Below are band gaps for 8 crystals with the cubic perovskite structure, as obtained from calculations with G0W0@LDA in ABINIT. The crystal structures were relaxed with PBEsol beforehand. Mean atomic mass is given for reference and is fixed by the formula of each crystal.

```
crystal  band gap (eV)  mean atomic mass (u)
CsPbCl3           3.21                    89
CsHgF3            2.61                    78
KTaO3             3.59                    54
NaTaO3            3.92                    50
BaTiO3            3.13                    47
SrZrO3            5.18                    45
RbZnF3            7.59                    42
KNbO3             2.58                    36
```

Within this set, mean atomic mass does not follow band gap in any clear way. CsHgF3 and KNbO3 are nearly matched in band gap, at 2.61 eV and 2.58 eV. Their mean atomic mass values, 78 u and 36 u, are not. The largest band gap in the table belongs to RbZnF3 (7.59 eV), the smallest to KNbO3 (2.58 eV).